# Films that contain magnesium: band gap and surface energy

Here are band gap and surface energy for 10 films that contain magnesium. Every value was calculated with r2SCAN+D3(BJ)-ATM, using the unnamed plane-wave code.

```
crystal,crystal structure,film,band gap (eV),surface energy (J/m²)
Mg4VO5(001),I4/m,8.5 Å,0.44,1.3
MgZnO2(11-20),R-3m,6.0 Å,1.39,2.2
MgGeN2(100),Pna2_1,8.3 Å,1.73,2.0
MgSnO3(11-20),R-3,8.0 Å,1.97,1.9
Mg3Cd2O5(010),Immm,4.4 Å,2.19,1.0
MgZn2O3(11-20),P3m1,4.9 Å,2.35,1.4
Mg2ZnCd2S5(100),Imm2,8.0 Å,2.73,0.6
Mg3Zn2O5(110),I4/mmm,8.5 Å,2.81,1.2
Li2MgZrO4(100),I-4m2,10.5 Å,3.59,1.2
MgH2(100),rutile,11.2 Å,3.91,0.8
```

There is a tendency for band gap and surface energy to move in opposite directions: where the band gap is larger, the surface energy is usually lower. An exception shows up with MgGeN2(100), whose band gap of 1.73 eV is larger than that of Mg4VO5(001) (0.44 eV). Its surface energy, 2.0 J/m², is nonetheless higher than the 1.3 J/m² of Mg4VO5(001). Of all entries, MgZnO2(11-20) shows the highest surface energy, 2.2 J/m², and Mg2ZnCd2S5(100) the lowest, 0.6 J/m².